**The band gap and electron affinity of films with (100) faces**

I used VASP 6.6.1 with PBE+D3 to calculate the band gap and electron affinity for 8 films with (100) faces. The table gives the values I obtained. All structures were taken from an earlier relaxation with PBE.

```
crystal,crystal structure,film,band gap (eV),electron affinity (eV)
SrI2(100),Pnma,18.9 Å,3.841,2.4
Na4AgCl5(100),Immm,8.0 Å,2.528,3.1
Mg2SnO4(100),Pbam,5.2 Å,1.996,4.6
AlGa2P3(100),Imm2,11.7 Å,1.247,4.2
GaCuS2(100),Pmn2_1,3.8 Å,1.133,4.0
AlGaInAs3(100),Imm2,8.3 Å,1.041,3.9
Al2AsP(100),P-4m2,17.9 Å,1.005,4.4
Si2PbC3(100),Imm2,6.5 Å,0.313,4.7
```

The electron affinity and the band gap mostly move in opposite directions: when the electron affinity is larger, the band gap is usually smaller. I noticed at least one case that does not fit. With 4.6 eV, the electron affinity of Mg2SnO4(100) is larger than the 3.9 eV of AlGaInAs3(100), but the band gap of Mg2SnO4(100) is larger, at 1.996 eV against 1.041 eV. The band gap ranges from 0.313 eV for Si2PbC3(100) to 3.841 eV for SrI2(100).